**Ionisation energy, surface energy, electron affinity and minimum direct gap of films that contain gallium**

The table listed the ionisation energy, surface energy, electron affinity and minimum direct gap of 8 films that contain gallium, calculated with PBEsol in GPAW.

| crystal | crystal structure | film | ionisation energy (eV) | surface energy (J/m²) | electron affinity (eV) | minimum direct gap (eV) |
|---|---|---|---|---|---|---|
| GaAlAs2(11-20) | R3m | 8.0 Å | 5.2 | 0.7 | 4.21 | 1.4 |
| AlGa3SbAs3(010) | Cm | 8.2 Å | 5.0 | 0.6 | 4.12 | 1.3 |
| GaInN2(11-20) | P3m1 | 6.7 Å | 5.6 | 1.6 | 4.61 | 1.0 |
| AlGaSbAs(11-20) | P3m1 | 8.3 Å | 5.1 | 0.5 | 4.06 | 1.4 |
| Ga2In2SbAs3(010) | Cm | 4.2 Å | 5.1 | 0.4 | 3.70 | 1.6 |
| CsGaSe3(010) | P2_1/c | 12.8 Å | 4.3 | 0.1 | 2.50 | 1.9 |
| GaAlN2(11-20) | P3m1 | 6.3 Å | 5.9 | 2.3 | 3.64 | 2.3 |
| GaInAs2(11-20) | P3m1 | 10.3 Å | 5.0 | 0.5 | 4.08 | 0.9 |

Crystals with a higher surface energy tended to have a higher ionisation energy as well. Not every crystal followed this tendency. AlGa3SbAs3(010), with a surface energy of 0.6 J/m², had a higher surface energy than Ga2In2SbAs3(010) (0.4 J/m²), yet its ionisation energy of 5.0 eV was lower than the 5.1 eV of Ga2In2SbAs3(010). Of the crystals listed, GaAlN2(11-20) had the highest surface energy, 2.3 J/m², and CsGaSe3(010) had the lowest surface energy, 0.1 J/m².